## Table of formation energy, mean nearest-neighbour distance and density for crystals that contain bromine

For 12 crystals that contain bromine, the formation energy, mean nearest-neighbour distance and density were calculated with PET-OMat-S in UPET and are given in the table. The mean atomic mass is fixed by the formula of each crystal.

```
crystal      structure  formation energy (eV/atom)  mean nearest-neighbour distance (Å)  density (g/cm³)  mean atomic mass (u)
ScAlBr2Cl4         P-1                      -1.749                                 2.42             3.09                    47
Hg2PBr             R3m                      -0.139                                 2.60             6.73                   128
TiBrCl            Fddd                      -1.104                                 2.75             3.96                    54
MnTl2CoBr6       P-3m1                      -0.809                                 2.78             5.42                   100
CaBrCl            P2/m                      -2.385                                 2.81             2.71                    52
KAgBr3             R3c                      -0.992                                 2.86             4.13                    77
Rb3KSe2Br12      P-4m2                      -1.061                                 2.87             3.67                    78
Ag2IBr          P4/nmm                      -0.356                                 2.88             6.47                   106
GePbBr4           C2/m                      -0.769                                 3.03             5.29                   100
Cs2GePbBr6      P4/mmm                      -1.331                                 3.09             4.30                   103
Rb4CuSbBr3       P-6m2                      -1.110                                 3.30             2.97                    85
K3I2Br           P-3m1                      -1.684                                 3.49             2.88                    75
```

The values of mean nearest-neighbour distance span from 3.49 Å for K3I2Br down to 2.42 Å for ScAlBr2Cl4. In this set, the mean nearest-neighbour distance does not follow the density in any clear way.